In this experiment 9 sulfur-doped crystals that contain carbon were calculated with PET-MAD-S 1.6 in UPET 0.3.1, and their change in volume per atom, substitution energy and distance to the site's neighbours are set out below.

| crystal | crystal structure | defect | change in volume (%) | substitution energy (eV) | mean distance to neighbours (Å) |
|---|---|---|---|---|---|
| SiC | P6_3mc | S-doped, cell of 32 atoms | 3.0 | 2.137 | 2.2209 |
| Hf2Ti4C3N3 | C2 | S-doped, cell of 36 atoms | 2.7 | 1.784 | 2.3841 |
| Hf4CN3 | Pm-3m | S-doped, cell of 32 atoms | 2.7 | 0.760 | 2.4638 |
| Zr2HfCN2 | P-3m1 | S-doped, cell of 24 atoms | 3.0 | 0.271 | 2.4536 |
| HfTiCN | R3m | S-doped, cell of 28 atoms | 3.1 | 0.217 | 2.4232 |
| Ti8C5 | R-3m | S-doped, cell of 26 atoms | 2.4 | 0.098 | 2.2728 |
| Ti4TaAl2C3 | R3m | S-doped, cell of 40 atoms | 1.5 | -0.043 | 2.2746 |
| Ti4AlInC2 | P-6m2 | S-doped, cell of 32 atoms | 1.8 | -0.077 | 2.2864 |
| Hf2Ta3C5 | R-3m | S-doped, cell of 30 atoms | 2.4 | -0.318 | 2.4907 |

- The substitution energy and the change in volume per atom broadly go together: crystals whose substitution energy is higher mostly have a larger change in volume per atom.
- The tendency fails for S-doped Hf2Ti4C3N3 relative to S-doped HfTiCN: the substitution energy is higher for S-doped Hf2Ti4C3N3 (1.784 eV, as against 0.217 eV), whereas the change in volume per atom is smaller (2.7 %, as against 3.1 %).
- The highest substitution energy belongs to S-doped SiC (2.137 eV) and the lowest to S-doped Hf2Ta3C5 (-0.318 eV).